Below are volume per atom and minimum direct gap for 11 crystals that contain antimony. These are calculated values, obtained with r2SCAN in the unnamed plane-wave code. Mean atomic mass comes from the chemical formula, not from the calculations.

```
crystal               volume per atom (Å³)  mean atomic mass (u)  minimum direct gap (eV)
Al2Ga2SbP3 (Amm2)                     22.4                    51                    0.553
Al2Ga3InSb6 (Cm)                      30.1                    92                    0.389
AlGa4Sb5 (I-4m2)                      29.0                    91                    0.632
Ba2BiSbO6 (R-3)                       15.7                    70                    3.317
Mg3BiSb (P3m1)                        27.0                    81                    1.049
PbSb2O6 (P-31m)                       14.7                    61                    2.997
Na6BiSb (P-6m2)                       29.9                    59                    0.564
Al3In3SbAs3P2 (P31m)                  25.6                    69                    1.203
NaCdSb (Pnma)                         26.9                    86                    0.431
AgSbS (Pnma)                          27.2                    87                    0.346
AlGa2Sb2As (Imm2)                     26.8                    81                    1.010
```

For Ba2BiSbO6 the minimum direct gap is 3.317 eV, the largest value here. For AgSbS it is 0.346 eV, the smallest value. Where the minimum direct gap is larger, the volume per atom is mostly smaller.

Mg3BiSb and Al2Ga2SbP3 go against this tendency. Mg3BiSb has the larger minimum direct gap of the two (1.049 eV against 0.553 eV). Yet its volume per atom is larger: 27.0 Å³ against 22.4 Å³. Al2Ga2SbP3 and Na6BiSb are close in minimum direct gap (0.553 eV, 0.564 eV) but not in volume per atom (22.4 Å³, 29.9 Å³).